**Reading a table of maximum zone-centre phonon frequency without LO shift and mean nearest-neighbour distance for crystals that contain thorium**

Here we look at 10 crystals that contain thorium. For each one, the maximum zone-centre phonon frequency without LO shift and mean nearest-neighbour distance were computed with SevenNet-l3i5, using SevenNet 0.13.0, and the results are collected in the table.

```
crystal                max. phonon at Γ, no LO shift (cm⁻¹)  mean nearest-neighbour distance (Å)
Th3Pb2 (P4/mbm)                                      122.32                                3.273
Th5Sb3 (P6_3/mcm)                                    138.18                                3.181
ThNiSn (half-Heusler)                                133.81                                2.845
ThPd2Si2 (I4/mmm)                                    399.75                                2.593
Th3Si2 (P4/mbm)                                      310.38                                2.873
ThSbSe (P4/nmm)                                      142.93                                3.058
ThMn2Ge2 (I4/mmm)                                    217.26                                2.578
ThNi2P2 (P4/nmm)                                     337.81                                2.459
ThTi2O6 (C2/m)                                       735.80                                1.952
ThZnSe3 (Cmcm)                                       218.11                                2.734
```

Start by finding the ends of the range. Th3Pb2 has the largest mean nearest-neighbour distance in the table, 3.273 Å, and ThTi2O6 has the smallest mean nearest-neighbour distance, 1.952 Å. There is a tendency here, though not a strict law. A larger mean nearest-neighbour distance generally goes with a lower maximum zone-centre phonon frequency without LO shift. Th3Si2 and ThMn2Ge2 run against this tendency. Th3Si2 has the larger mean nearest-neighbour distance of the two (2.873 Å and 2.578 Å), while its maximum zone-centre phonon frequency without LO shift is higher (310.38 cm⁻¹ and 217.26 cm⁻¹).